### Calculated gap between filled and empty levels and defect formation energy of point defects in crystals that contain magnesium

The following table gives the gap between filled and empty levels and defect formation energy of 11 point defects in crystals that contain magnesium, as calculated with PBE in GPAW 26.7.0.

```
crystal    crystal structure                                                                         defect  gap between filled and empty levels (eV)  defect formation energy (eV)
Mg2SnBr6                   –                                            Mg vacancy, sheet, cell of 26 atoms                                      0.71                         4.365
MgSiN2                Pna2_1                                                   Mg vacancy, cell of 31 atoms                                      0.00                         6.029
Mg2SiGeN4                 Pc                                     Mg vacancy (site 2 of 2), cell of 31 atoms                                      0.00                         6.081
MgTe                  Cmc2_1        Mg vacancy, +1.5% biaxial strain in the (10-10) plane, cell of 31 atoms                                      0.00                         4.050
Mg3Sb2                 P-3m1                                              Cu interstitial, cell of 31 atoms                                      0.00                         0.777
Mg3ZnO4                Pm-3m                                            Zn-on-Mg antisite, cell of 32 atoms                                      2.05                         2.814
Mg4SiGe                 R-3m  Ge-on-Si antisite, +1.6% biaxial strain in the (0001) plane, cell of 24 atoms                                      0.02                        -0.323
Mg2SiGeO6                 R3                                               O interstitial, cell of 41 atoms                                      3.82                         2.856
MgGeO3                   R32                                            Ge-on-Mg antisite, cell of 40 atoms                                      1.06                         5.143
Mg4SiSnO8              F-43m                                            Sn-on-Mg antisite, cell of 28 atoms                                      0.56                         5.179
MgZnO2                   R3m                            O vacancy (next to 3 Mg and 1 Zn), cell of 27 atoms                                      1.90                         5.228
```

For the rest of the table the mean gap between filled and empty levels was 0.12 eV, whereas for the 5 crystals that contain oxygen it was 1.88 eV. Ordering the crystals by gap between filled and empty levels did not bring their defect formation energy into any evident pattern.

The defects carried no charge, and their energies were referenced to the pure elements as the source and sink of atoms.